The table lists effective electron mass and formation energy for 8 crystals that contain magnesium, calculated with r2SCAN in GPAW 26.7.0. Unlike the other columns, mean atomic mass is fixed by the formula.

| crystal | structure | electron mass (mₑ) | mean atomic mass (u) | formation energy (eV/atom) |
|---|---|---|---|---|
| Mg4ScAlO7 | P6_3/mmc | 0.464 | 21.6 | -3.13 |
| Mg2Zn2SiGeO8 | Cm | 0.360 | 29.1 | -2.19 |
| Mg3Zn2CdO6 | Pm | 0.273 | 34.3 | -2.13 |
| MgSc2HfO6 | Imm2 | 0.982 | 38.9 | -3.47 |
| Mg3ZnSeS3 | Pmm2 | 0.250 | 39.2 | -1.43 |
| MgHfCdGeO6 | R3 | 0.352 | 48.4 | -2.50 |
| Mg2ZnCdSe4 | Cm | 0.156 | 67.8 | -1.13 |
| MgCdTeSe | Pmm2 | 0.166 | 85.8 | -0.94 |

Of all entries, MgCdTeSe shows the highest formation energy (-0.94 eV/atom) and MgSc2HfO6 the lowest (-3.47 eV/atom). The table shows effective electron mass falling as formation energy rises. Crystals with a higher formation energy mostly have a smaller effective electron mass. An exception: Mg2Zn2SiGeO8 has a higher formation energy than MgHfCdGeO6 (-2.19 eV/atom, -2.50 eV/atom), while its effective electron mass of 0.360 mₑ is larger than the 0.352 mₑ of MgHfCdGeO6.